# Calculated formation energy and lattice parameter a of crystals of space group Pbca

Set: 10 crystals of space group Pbca. Quantities: formation energy and lattice parameter a. Source: PBEsol calculations in the unnamed plane-wave code.

| crystal | formation energy (eV/atom) | a (Å) |
|---|---|---|
| AuSn2 | −0.1795 | 6.9297 |
| NbP2O6 | −1.8928 | 4.9595 |
| ZnSb | 0.0100 | 6.1468 |
| TiO2 | −3.1280 | 5.1176 |
| NbBi2O6 | −1.7287 | 5.3847 |
| NbSb2O6 | −1.7875 | 5.1816 |
| NbAs2O6 | −1.6346 | 5.1106 |
| NbO2 | −2.5798 | 4.9610 |
| SnO2 | −1.6823 | 5.4958 |
| VO2 | −2.4159 | 5.0444 |

Of all entries, ZnSb shows the highest formation energy, 0.0100 eV/atom. At the other end is TiO2, with −3.1280 eV/atom. A higher formation energy usually goes with a larger lattice parameter a in this table. Compare NbP2O6 and TiO2. NbP2O6 has the higher formation energy, −1.8928 eV/atom against −3.1280 eV/atom. Its lattice parameter a, 4.9595 Å, is still smaller than the 5.1176 Å of TiO2. NbP2O6 −1.8928 eV/atom, NbAs2O6 −1.6346 eV/atom, NbSb2O6 −1.7875 eV/atom, NbBi2O6 −1.7287 eV/atom. Here one element moves down its group, but the formation energy neither rises nor falls all the way.